Magnesium-doped crystals: distance to the site's neighbours and change in volume per atom

Using PBEsol in GPAW 26.7.0, we obtain the distance to the site's neighbours and change in volume per atom of 13 magnesium-doped crystals. The table below lists the results.

| crystal | crystal structure | defect | mean distance to neighbours (Å) | change in volume (%) |
|---|---|---|---|---|
| CdO | zinc blende | Mg-doped, cell of 32 atoms | 1.9903 | -1.9 |
| Na5Li3 | Im-3m | Mg-doped, cell of 32 atoms | 3.3396 | -1.6 |
| Al2GaIn3As6 | P3m1 | Mg-doped, cell of 36 atoms | 2.5587 | -0.5 |
| KCd13 | Fm-3c | Mg-doped, cell of 28 atoms | 2.9438 | -0.4 |
| Zn2Co3O8 | P6_3mc | Mg-doped, cell of 26 atoms | 1.9334 | 0.4 |
| LiTaS2 | P6_3/mmc | Mg-doped, cell of 32 atoms | 2.5506 | 0.6 |
| Al3Ga2SbAs4 | R3m | Mg-doped, cell of 30 atoms | 2.6093 | 0.8 |
| Al2AsP | R3m | Mg-doped, +0.5% biaxial strain in the (0001) plane, cell of 28 atoms | 2.5397 | 1.1 |
| Si7C | P-4m2 | Mg-doped, cell of 32 atoms | 2.5703 | 1.1 |
| AlGa2As3 | Cm | Mg-doped, cell of 24 atoms | 2.5453 | 1.1 |
| Si5Ge | I-4m2 | Mg-doped, cell of 30 atoms | 2.5695 | 1.9 |
| LiGaSe2 | I-42d | Mg-doped, cell of 32 atoms | 2.5786 | 2.2 |
| Si2Ge | P3m1 | Mg-doped, cell of 24 atoms | 2.5816 | 2.3 |

Comparing the change in volume per atom with the distance to the site's neighbours, we see no consistent pattern in this table. The change in volume per atom is largest for Mg-doped Si2Ge, at 2.3 %, and smallest for Mg-doped CdO, at -1.9 %.